# The densities of states at the Fermi level of crystals that contain nitrogen

We calculated the densities of states at the Fermi level for 8 crystals that contain nitrogen with PBE in CP2K 2026.2. The results are given in the table. All crystal structures had been relaxed beforehand with PBEsol. Unlike the other columns, the mean atomic mass was not calculated but taken from the chemical formula.

| crystal | structure | DOS at the Fermi level (states/eV per atom) | mean atomic mass (u) |
|---|---|---|---|
| WMo3N4 | P-6m2 | 0.34 | 66.0 |
| HfTiN | Pmn2_1 | 0.47 | 80.1 |
| MoN | P6_3/mmc | 0.36 | 55.0 |
| ScHf4AlN2 | P-6m2 | 0.54 | 101.7 |
| TiN | rock salt | 0.41 | 30.9 |
| ZrNbCN | P4/mmm | 0.35 | 52.5 |
| NiSiN2 | P3m1 | 0.60 | 28.7 |
| HfMoN | Pmn2_1 | 0.53 | 96.1 |

Reading down the column, we found the highest density of states at the Fermi level for NiSiN2 (0.60 states/eV per atom) and the lowest density of states at the Fermi level for WMo3N4 (0.34 states/eV per atom). The density of states at the Fermi level did not follow the mean atomic mass in any clear way here. We split the table into the 3 crystals that contain hafnium and the others. The mean density of states at the Fermi level was 0.51 states/eV per atom for the first group and 0.41 states/eV per atom for the second.